Below we give the elastic constant C12 and elastic constant C33 for 10 crystals that contain indium, as calculated with MACE-MPA-0 in MACE. We derive the mean atomic mass from each formula, independently of the calculations.

```
crystal	structure	C12 (GPa)	C33 (GPa)	mean atomic mass (u)
InBN2	R3m	329.50	415.2	38.41
CrInO3	R3c	159.15	234.3	42.96
Al3GaIn3P7	R3m	55.16	146.7	50.85
InFe2Co4Si	R-3m	136.97	281.1	61.29
In3AgO2	R-3m	42.28	34.3	80.72
In2Au2Sn	P-3m1	42.58	48.5	148.46
In2AgAuO4	P-6m2	59.81	264.1	74.81
LaInPt	P-62m	52.46	102.8	149.60
In4CuAu	I422	49.93	89.9	119.97
AlIn4Sb2As3	R3m	34.61	87.8	95.45
```

A higher elastic constant C33 mostly goes with a higher elastic constant C12 in this set. InFe2Co4Si and CrInO3 illustrate a departure: the elastic constant C33 is 281.1 GPa for InFe2Co4Si and 234.3 GPa for CrInO3, but the elastic constant C12 of InFe2Co4Si (136.97 GPa) is lower than that of CrInO3 (159.15 GPa). InBN2 has the highest elastic constant C33 in the table (415.2 GPa), and In3AgO2 has the lowest elastic constant C33 (34.3 GPa).